Computed degree of spin polarisation near the Fermi level, volume per atom, net spin moment per atom and Fermi velocity of crystals of space group F-43m

Below are degree of spin polarisation near the Fermi level, volume per atom, net spin moment per atom and Fermi velocity of 7 crystals of space group F-43m, calculated with PBEsol using Quantum ESPRESSO 7.5. Such calculations leave open whether all of these crystals can be made, since some exist only on paper.

| crystal | degree of spin polarisation (%) | volume per atom (Å³) | net moment per atom (μB) | mean Fermi velocity (×10⁵ m/s) |
|---|---|---|---|---|
| ZnCrFeCo | 41.30 | 12.0 | 1.70 | 1.202 |
| TiCoNiRu | 65.47 | 12.5 | 0.67 | 1.561 |
| MnFeNi2 | 10.14 | 11.1 | 1.71 | 1.763 |
| AlCoNiRu | 12.36 | 11.9 | 0.49 | 1.892 |
| Co2AgSn | 72.95 | 14.5 | 0.72 | 2.202 |
| AlCoNiCu | 58.27 | 11.2 | 0.25 | 2.250 |
| GaCoNiCu | 58.64 | 11.3 | 0.26 | 2.294 |

As a rule, the entries with a higher degree of spin polarisation near the Fermi level are also those with a larger volume per atom. The trend does not hold for AlCoNiCu and AlCoNiRu. Although the degree of spin polarisation near the Fermi level of AlCoNiCu is higher (58.27 % versus 12.36 %), its volume per atom is smaller (11.2 Å³ versus 11.9 Å³). The tendency also fails for GaCoNiCu and ZnCrFeCo. Although GaCoNiCu has the higher degree of spin polarisation near the Fermi level of the two (58.64 % versus 41.30 %), its volume per atom is smaller: 11.3 Å³ against 12.0 Å³. The volume per atom is largest for Co2AgSn and smallest for MnFeNi2, at 14.5 Å³ and 11.1 Å³ respectively.